**Density of states near the Fermi level and net spin moment per atom of single layers**

Collected below are 11 single layers and their density of states near the Fermi level and net spin moment per atom, each value the result of a PBE calculation in FLEUR MaX-R8.1. Structural relaxation was done beforehand, with PBEsol.

| crystal | DOS within 0.2 eV of the Fermi level (states/eV per atom) | net moment per atom (μB) |
|---|---|---|
| TiPbPBr | 0.713 | 0.1 |
| ZrVS4 | 0.498 | 0.2 |
| HfVS4 | 0.439 | 0.2 |
| HfVSe4 | 0.426 | 0.2 |
| HfVTe4 | 0.501 | 0.2 |
| VTeSe | 0.548 | 0.3 |
| NiSe | 1.326 | 0.4 |
| V2FeO6 | 0.653 | 0.5 |
| Mn2FeO6 | 0.543 | 0.9 |
| VMn2SbS5 | 0.510 | 1.2 |
| VMn2SbSe5 | 0.512 | 1.3 |

- Looking at net spin moment per atom alone, VMn2SbSe5 leads with 1.3 μB, and TiPbPBr trails with 0.1 μB.
- Whatever connection there may be between density of states near the Fermi level and net spin moment per atom, it does not show up in these numbers.
- With a density of states near the Fermi level of 0.501 states/eV per atom against 0.510 states/eV per atom, HfVTe4 and VMn2SbS5 are close in that respect. Their net spin moments per atom are not, at 0.2 μB and 1.2 μB.